The table listed the volume per atom and density of 7 crystals of space group Cmcm, calculated with PBE in the unnamed code. The column of mean atomic masses was obtained from the formulas, not from the calculations.

\begin{tabular}{lrrr}
\hline
crystal & mean atomic mass (u) & volume per atom (Å³) & density (g/cm³) \\
\hline
Ba & 137.3 & 64.9 & 3.5 \\
ScTa & 113.0 & 21.4 & 8.7 \\
HfSi2 & 78.2 & 16.4 & 7.9 \\
SbS & 76.9 & 23.8 & 5.4 \\
As & 74.9 & 22.9 & 5.4 \\
GaAs & 72.3 & 21.0 & 5.7 \\
K & 39.1 & 77.1 & 0.8 \\
\hline
\end{tabular}

A higher density mostly went together with a smaller volume per atom. The tendency did not hold for ScTa and HfSi2. With a higher density (8.7 g/cm³ against 7.9 g/cm³), ScTa nevertheless had the larger volume per atom of the two (21.4 Å³ against 16.4 Å³). Despite taking up more room per atom, ScTa was denser than HfSi2. Its atoms weighed 113.0 u on average, against 78.2 u for HfSi2, and this explained the result. The highest density was calculated for ScTa, at 8.7 g/cm³, and the lowest density for K, at 0.8 g/cm³.